Fermi velocity and formation energy of crystals that contain silicon

For 6 crystals that contain silicon, the following table gives the Fermi velocity and formation energy as calculated with PBEsol in Quantum ESPRESSO. Unlike the other columns, the mean atomic mass needs no calculation: it comes straight from the formula.

```
crystal,structure,mean atomic mass (u),mean Fermi velocity (×10⁵ m/s),formation energy (eV/atom)
Si3Sn,Fm-3m,50.74,12.9,0.4926
AlSi,Cmmm,27.53,13.8,0.1972
MnSi,NiAs type,41.51,3.0,-0.4128
Ni3Si,Fm-3m,51.04,4.6,-0.4227
MnNiRhSi,F-43m,61.16,3.6,-0.4346
Nb2SiC,R-3m,56.48,4.8,-0.4917
```

A higher mean atomic mass mostly goes with a lower formation energy in this table, although the trend is not strict. Si3Sn goes against this: its mean atomic mass is higher than that of AlSi (50.74 u against 27.53 u), yet its formation energy is higher (0.4926 eV/atom against 0.1972 eV/atom). The mean atomic mass of Si3Sn, 50.74 u, is very close to that of Ni3Si, 51.04 u. Their formation energy is not: 0.4926 eV/atom for Si3Sn and −0.4227 eV/atom for Ni3Si. The formation energy ranges from −0.4917 eV/atom for Nb2SiC up to 0.4926 eV/atom for Si3Sn.